# Single layers, calculated mean nearest-neighbour distance and effective electron mass

This table holds calculated mean nearest-neighbour distance and effective electron mass for 16 single layers. The method is r2SCAN, and the program is VASP 6.6.1.

```
crystal	mean nearest-neighbour distance (Å)	electron mass (mₑ)
ZrSn2S6	2.572	0.7
GaGe2SbS5	2.594	0.6
ScSb3Te2Se4	2.785	0.2
BiSbTe3	3.065	0.1
Bi3SbTe6	3.062	0.1
ZnSn3O4	2.086	0.8
Sn3Se4S2	2.646	0.3
Sn2SeS3	2.597	0.4
InSiTe3	2.574	0.3
HfSn3S8	2.560	0.3
WSe2	2.536	0.3
CdSnS2	2.495	0.4
ZrSn2SeS5	2.583	0.7
GeP	2.338	0.3
SnBiSbS4	2.772	0.2
Sb2Te2Se	2.991	0.1
```

As mean nearest-neighbour distance rises, effective electron mass mostly falls. Against this tendency, the mean nearest-neighbour distance of ZrSn2SeS5 exceeds that of GeP (2.583 Å against 2.338 Å), while its effective electron mass is larger: 0.7 mₑ against 0.3 mₑ. For GaGe2SbS5 and HfSn3S8, mean nearest-neighbour distance is nearly equal (2.594 Å against 2.560 Å), while effective electron mass differs clearly (0.6 mₑ against 0.3 mₑ). Mean nearest-neighbour distance ranges from 2.086 Å for ZnSn3O4 to 3.065 Å for BiSbTe3.